# Table of ionisation energy, electron affinity and minimum direct gap: films that contain indium

For each of 13 films that contain indium, the table lists the ionisation energy, electron affinity and minimum direct gap. These are computed values, obtained with PBEsol as implemented in GPAW 26.7.0. The crystal structures had been relaxed with r2SCAN before these calculations.

```
crystal             crystal structure    film  ionisation energy (eV)  electron affinity (eV)  minimum direct gap (eV)
Ga2InAs2P(100)                   Imm2   4.1 Å                   5.260                   3.509                    1.890
AlIn2Sb2As(010)                  Imm2  19.8 Å                   4.588                   4.309                    0.279
Al2InBi2As(010)                    Cm   8.9 Å                   4.401                   3.649                    0.884
Ga3InSb2As2(11-20)               P3m1  10.7 Å                   4.650                   3.983                    0.667
ZnIn2Se4(101)                   I-42m   5.1 Å                   6.089                   4.728                    1.634
GaIn2SbAs2(010)                    Cm   6.4 Å                   4.753                   4.418                    0.770
In2AsN(100)                    Pmn2_1   5.8 Å                   5.090                   4.480                    0.722
In2SbAs(11-20)                    R3m   8.9 Å                   4.662                   3.876                    0.786
GaIn3P4(010)                       Cm   6.1 Å                   5.509                   4.277                    1.262
InCl(001)                        Cmcm   6.8 Å                   5.233                   3.241                    2.132
AlIn2As3(010)                    Imm2  18.9 Å                   4.863                   4.152                    0.711
AlIn2Sb3(010)                    Imm2  20.3 Å                   4.480                   3.880                    0.601
AlInAsP(100)                   Pmn2_1   8.2 Å                   5.335                   3.935                    1.445
```

Crystals with a higher ionisation energy mostly have a larger minimum direct gap as well. Compare AlIn2As3(010) with Al2InBi2As(010). The ionisation energy of AlIn2As3(010) is higher (4.863 eV against 4.401 eV), while its minimum direct gap is smaller (0.711 eV against 0.884 eV), contrary to the tendency. The mean ionisation energy is 4.627 eV for the 5 crystals that contain antimony and 5.223 eV for all others.